**Volume per atom and density of states near the Fermi level of crystals of space group Amm2**

The table lists the volume per atom and density of states near the Fermi level of 14 crystals of space group Amm2, all calculated with PBE in CP2K 2026.2.

```
crystal,volume per atom (Å³),DOS within 0.2 eV of the Fermi level (states/eV per atom)
Ta2NbCN2,11.678,0.23
YNiC2,12.265,0.32
WMoSi3Ge,14.069,0.12
TiTaSi4,14.727,0.45
Ti3CoPd2Ge3,15.282,0.77
HfTiSi4,15.326,0.23
ZrTiVSi3,15.625,0.48
CaVSeO2,16.163,0.27
Ta2WMo3,16.588,0.51
Ta3Nb3Al4,17.146,0.37
La2AlGa3Ni2,20.396,0.70
Zn2TeSe,23.799,0.25
TaNbS5,24.719,0.58
Cd2TeSe,28.866,0.17
```

In this table, the density of states near the Fermi level and the volume per atom show no clear relation to each other. Averaged over the 3 crystals that contain selenium, the volume per atom comes to 22.943 Å³. For the remaining crystals the mean is 16.166 Å³.